# A survey of minimum optical phonon frequency, band gap and mean nearest-neighbour distance in crystals that contain sulfur

Using Quantum ESPRESSO 7.5 with PBE, the minimum optical phonon frequency, band gap and mean nearest-neighbour distance were calculated for 7 crystals that contain sulfur, and the results are gathered in the table.

| crystal | structure | min. optical phonon at Γ (cm⁻¹) | band gap (eV) | mean nearest-neighbour distance (Å) |
|---|---|---|---|---|
| HgS | P6_3mc | 17.7 | 0.00 | 2.5970 |
| SiGeS4 | I-4 | 99.3 | 2.35 | 2.1667 |
| ZnCd2SeS2 | Imm2 | 48.3 | 0.87 | 2.4981 |
| CuInS2 | P-4m2 | 63.9 | 0.00 | 2.3763 |
| Al2CS | R3m | 147.1 | 0.91 | 2.0442 |
| Cd3TeSeS | P3m1 | 27.1 | 0.00 | 2.6605 |
| Cu3TeS3Cl | R3m | 53.1 | 0.71 | 2.3311 |

The band gap and the mean nearest-neighbour distance tend to run counter to each other, with a larger band gap generally accompanied by a smaller mean nearest-neighbour distance. Not every crystal follows this pattern. Compare SiGeS4 and Al2CS, whose band gap values are 2.35 eV and 0.91 eV, respectively. Although the band gap of SiGeS4 is larger, its mean nearest-neighbour distance (2.1667 Å) is larger than that of Al2CS (2.0442 Å).